The table below lists the Young's modulus and volume per atom of 11 crystals of space group Fm-3m, as calculated with MACE-MPA-0+D3(BJ) in MACE 0.3.16.

```
crystal    Young's modulus (GPa)  volume per atom (Å³)
CsLiTa2O6                 281.66                 13.18
Cs2SnI6                    12.94                 44.28
Cs2PtI6                    14.92                 41.67
Sr2ScNbO6                 225.43                 13.50
SrCaTi2O6                 275.01                 11.78
ZrTiPb2O6                  58.25                 13.41
Cs2GeI6                    10.00                 41.54
Ca2TiSnO6                 161.89                 12.36
Sr2SnPbO6                 174.17                 14.57
Ba2TiPbO6                 194.27                 14.33
HfTiPb2O6                 189.38                 13.19
```

A higher Young's modulus tends to go with a smaller volume per atom in this table. Sr2ScNbO6 and Ca2TiSnO6 run against this tendency. Although Sr2ScNbO6 has the higher Young's modulus (225.43 GPa, compared with 161.89 GPa for Ca2TiSnO6), its volume per atom of 13.50 Å³ is larger than the 12.36 Å³ of Ca2TiSnO6. The volume per atom ranges from 11.78 Å³ for SrCaTi2O6 to 44.28 Å³ for Cs2SnI6. The mean volume per atom is 13.29 Å³ among the 8 crystals that contain oxygen and 42.50 Å³ among those that do not.